## Band gaps of crystals that contain cadmium

The band gaps of 13 crystals that contain cadmium were calculated with PBE+D3(BJ) in GPAW, and the results are collected in the following table. The crystal structures used here had previously been relaxed with PBEsol. Unlike the other columns, the mean atomic mass is determined by the formula alone and was not calculated.

```
crystal             mean atomic mass (u)  band gap (eV)
Ca2CdSb (Amm2)                      78.6            0.0
LiCdN (P2_1/c)                      44.5            0.0
Cd2TeSe (P-4m2)                    107.8            0.5
Mg3Cd (Cu3Au type)                  46.3            0.0
Zn3CdHg2Se6 (Cm)                    98.6            0.3
Cd3Cu3P4 (P-43m)                    65.2            0.0
Zn2CdP2 (P-42m)                     61.0            0.0
ZnCd7Te8 (P3m1)                    117.1            0.8
ZnCdSeS (R3m)                       72.2            0.7
Cd2HgTe3 (P3m1)                    134.7            0.1
CdHgS2 (P4/mmm)                     94.3            0.0
CdZnS2 (P3m1)                       60.5            1.4
Ga2CdO4 (spinel)                    45.1            1.8
```

Band gap and mean atomic mass do not appear to be related in any clear way here. The band gaps obtained here with PBE+D3(BJ) are expected to be smaller than measured ones, as is usual for this method.